We look at 19 crystals that contain silicon in this table. The Fermi velocities were calculated with PBE, using FLEUR. Before these calculations, the structures had been relaxed with r2SCAN. Mean atomic mass comes straight from the chemical formula, not from the calculations.

| crystal | structure | mean atomic mass (u) | mean Fermi velocity (×10⁵ m/s) |
|---|---|---|---|
| NbVSiN | R3m | 46.48 | 2.964 |
| TaSiC2 | P3m1 | 58.26 | 3.322 |
| WMoSiC | Pmm2 | 79.97 | 3.824 |
| ZrHfSi2 | Pmmm | 81.47 | 4.072 |
| Zr2SiGe | Immm | 70.79 | 4.261 |
| ZrSi | Cmmm | 59.65 | 4.353 |
| VSi | Cmmm | 39.51 | 4.578 |
| WSi2 | fluorite | 80.00 | 4.752 |
| HfSi | Cmmm | 103.29 | 4.993 |
| ZrMoSi2 | Pmm2 | 60.84 | 5.121 |
| TiMoSi2 | Pmm2 | 50.00 | 5.135 |
| ZrTaSi2 | Pmmm | 82.09 | 5.706 |
| Ta2SiGe | Immm | 115.65 | 6.781 |
| NbSi | Cmmm | 60.50 | 7.303 |
| CoSi2 | fluorite | 38.37 | 7.499 |
| Ta2SiGe | Pmmm | 115.65 | 7.520 |
| TaSi | Cmmm | 104.52 | 8.305 |
| GaSi | I-4m2 | 48.90 | 11.445 |
| SiSn | rock salt | 73.40 | 12.807 |

The mean atomic mass and the Fermi velocity do not follow each other in any clear way in this set. Look at VSi 4.578 ×10⁵ m/s, NbSi 7.303 ×10⁵ m/s, TaSi 8.305 ×10⁵ m/s. One element goes down the group, and the Fermi velocity grows step by step.